Table of electron affinity, surface energy relative to the bulk and H2, band gap and ionisation energy for films with (100) faces

The table below lists 7 films with (100) faces with their electron affinity, surface energy relative to the bulk and H2, band gap and ionisation energy, all calculated with PBEsol in GPAW.

| crystal | crystal structure | film | electron affinity (eV) | surface energy against bulk and H2 (J/m²) | band gap (eV) | ionisation energy (eV) |
|---|---|---|---|---|---|---|
| Si2Sn(100) | Imma | 4.0 Å, H-capped | 3.520 | 0.20 | 1.3 | 4.9 |
| Si3Ge(100) | Fmm2 | 5.8 Å, H-capped | 3.484 | 0.24 | 1.6 | 5.1 |
| Ge(100) | P4_32_12 | 14.8 Å, H-capped | 3.990 | 0.50 | 0.9 | 4.9 |
| SiGe5(100) | Imm2 | 8.0 Å, H-capped | 3.371 | 0.34 | 1.1 | 4.5 |
| Ge2Sn(100) | C2/m | 6.3 Å, H-capped | 3.841 | 0.44 | 0.8 | 4.6 |
| Si5C(100) | I-4m2 | 5.4 Å, H-capped | 3.896 | -0.22 | 0.2 | 4.1 |
| GeSn(100) | Pmma | 6.5 Å, H-capped | 3.683 | 0.36 | 0.9 | 4.6 |

For the electron affinity, the range runs from 3.371 eV for SiGe5(100) up to 3.990 eV for Ge(100). The electron affinity and the band gap mostly move in opposite directions here. A crystal with a larger electron affinity usually has a smaller band gap. The trend does not hold for Ge(100) and Ge2Sn(100). The electron affinity is 3.990 eV for Ge(100) and 3.841 eV for Ge2Sn(100), while the band gap is 0.9 eV for Ge(100), which is larger than the 0.8 eV of Ge2Sn(100). If we take only the 4 crystals that contain silicon, the mean electron affinity is 3.568 eV. For the rest it is 3.838 eV.